For 10 crystals of space group Cc, the table gives minimum direct gap and lattice parameter c as calculated with LDA in CP2K.

| crystal | minimum direct gap (eV) | c (Å) |
|---|---|---|
| AlIn2P3 | 1.38 | 7.73 |
| BiSbS3 | 0.72 | 6.96 |
| SiSn | 0.18 | 6.83 |
| SiGe | 0.50 | 6.38 |
| BiSbN2O | 0.62 | 5.83 |
| Na4PbO3 | 2.29 | 5.82 |
| Na4SnO3 | 2.00 | 5.77 |
| Si5GeN8 | 4.58 | 5.64 |
| Na4GeO3 | 2.14 | 5.63 |
| TiGeN2O | 2.65 | 5.18 |

At 4.58 eV, the minimum direct gap of Si5GeN8 is the largest in the table. At 0.18 eV, that of SiSn is the smallest. A larger minimum direct gap tends to go with a smaller lattice parameter c. One exception is AlIn2P3. Its minimum direct gap is larger than that of SiGe, 1.38 eV against 0.50 eV, but its lattice parameter c is larger, 7.73 Å against 6.38 Å. The mean minimum direct gap is 2.62 eV among the 3 crystals that contain nitrogen and 1.32 eV among the rest. In the series Na4GeO3 2.14 eV, Na4SnO3 2.00 eV, Na4PbO3 2.29 eV, one element moves down its group, but the minimum direct gap does not change in one direction throughout.